# Table of band gap and birefringence for crystals of three elements

With PW91 in VASP, the band gap and birefringence were calculated for 6 crystals of three elements, and the table collects the results. The geometries come from an earlier relaxation with PBEsol.

```
crystal	structure	band gap (eV)	birefringence, extraordinary less ordinary index
Be4Te3Se	P-43m	1.93	0.000
Be4TeSe3	P-43m	2.00	0.000
CdHF	half-Heusler	2.23	0.000
ScAlN2	R3m	3.04	-0.060
CaPbF4	R-3m	4.61	-0.003
ScAlO3	R3c	4.77	-0.064
```

A larger band gap mostly goes with a lower birefringence. The tendency does not hold for CaPbF4 and ScAlN2: the band gap of CaPbF4 is larger (4.61 eV against 3.04 eV), but its birefringence, -0.003, is higher than that of ScAlN2, -0.060.